This table gives 14 crystals of space group R32 with their band gaps, calculated in GPAW with PBEsol. Geometries come from an earlier relaxation with PBE. The mean atomic mass column comes from the formula, not from the calculations.

```
crystal     mean atomic mass (u)  band gap (eV)
KBe2BO3F2                   17.1          5.955
LiCrC2O6                    17.9          1.731
RbBe2BO3F2                  22.3          5.849
CsBe2BO3F2                  27.5          5.835
MgGeO3                      29.0          2.673
Ca2Si3C                     29.4          0.000
SrAl2SnO6                   35.6          0.632
Fe4S3O3                     36.8          0.000
LaYAl2O6                    37.8          4.491
Ni3S2                       48.0          0.000
SrSnBi2O6                   72.0          0.618
Zn5Sn                       74.3          0.000
Zn5Pb                       89.0          0.000
Au5Bi                      199.0          0.000
```

On the whole, mean atomic mass runs against band gap: the larger the band gap, the lower the mean atomic mass, with exceptions. One exception: the band gap of SrSnBi2O6 is larger than that of Ca2Si3C, 0.618 eV against 0.000 eV, yet its mean atomic mass, 72.0 u, is higher than 29.4 u. Down the group, band gap falls at each step: KBe2BO3F2 5.955 eV, RbBe2BO3F2 5.849 eV, CsBe2BO3F2 5.835 eV. Band gap averages 5.880 eV over the 3 crystals that contain beryllium and 0.922 eV over the remaining ones.

With PBEsol, calculated band gaps usually fall below measured values.